Heat capacity at 300 K and Fermi velocity across crystals that contain gallium

This table gives heat capacity at 300 K and Fermi velocity for 15 crystals that contain gallium. Calculations done in Quantum ESPRESSO at the PBEsol level.

| crystal | isobaric heat capacity at 300 K (J/(K·mol of atoms)) | mean Fermi velocity (×10⁵ m/s) |
|---|---|---|
| TiGa (P4/mmm) | 23.96 | 4.253 |
| LiGa (Fd-3m) | 23.23 | 5.035 |
| AlGaRu2 (Heusler) | 23.73 | 5.070 |
| TiGaCu2 (Heusler) | 24.33 | 5.129 |
| GaNi (CsCl type) | 24.95 | 7.025 |
| LiGa2Ru (Heusler) | 23.23 | 7.194 |
| Ga2IrRu (Heusler) | 24.23 | 7.454 |
| LiGa2Ir (Heusler) | 23.52 | 8.197 |
| Li2GaPd (F-43m) | 22.68 | 8.609 |
| Li2GaPt (F-43m) | 22.45 | 8.763 |
| Li2GaAu (F-43m) | 23.13 | 10.463 |
| LiGa2Pt (Heusler) | 23.76 | 10.751 |
| Ga2Au (antifluorite) | 24.99 | 11.214 |
| AlGaAu (half-Heusler) | 24.14 | 11.419 |
| LiGa3 (Cu3Au type) | 24.88 | 12.478 |

The heat capacity at 300 K of Ga2Au is the highest here, 24.99 J/(K·mol of atoms). That of Li2GaPt is the lowest, 22.45 J/(K·mol of atoms). No clear link between Fermi velocity and heat capacity at 300 K in this table.